**Volume per atom and longitudinal speed of sound for crystals of four elements**

Listed here are 13 crystals of four elements with their volume per atom and longitudinal speed of sound. I obtained every value from PET-OMat-S calculations run in UPET 0.3.1.

```
crystal      structure  volume per atom (Å³)  longitudinal speed of sound (km/s)
HfTi2CN2          P3m1                  10.6                                 7.6
TiTaNbCo9         P4mm                  11.8                                 5.9
Sc3Al2InN6        P31m                  13.3                                 7.5
Ti2NbMoSi4        Pmm2                  15.3                                 6.3
ScNbRu2Si2      Pmn2_1                  15.5                                 6.4
Nb3AlNiMo3        Pmm2                  16.0                                 5.8
GaBAsP            Pmm2                  17.2                                 6.4
Co2SbAsSe2        P2_1                  17.2                                 5.3
Al2Ga3Sb3N2         Cm                  20.5                                 4.5
In4CuAuSn4          C2                  25.1                                 2.9
Zn2Cd2Se3S        Fmm2                  25.7                                 4.0
Cd6TeSe2S3        P31m                  29.0                                 3.6
Na3LiBr3Cl         R3m                  31.9                                 3.0
```

I see a general tendency for the volume per atom to decrease as the longitudinal speed of sound increases. ScNbRu2Si2 goes against this. Its longitudinal speed of sound is higher than that of TiTaNbCo9 (6.4 km/s against 5.9 km/s), yet its volume per atom is larger (15.5 Å³ against 11.8 Å³). I find a mean volume per atom of 12.6 Å³ for the 3 crystals that contain titanium and of 21.1 Å³ for the remainder.

I cannot tell from these calculations whether every crystal listed can be made, and some are known only on paper.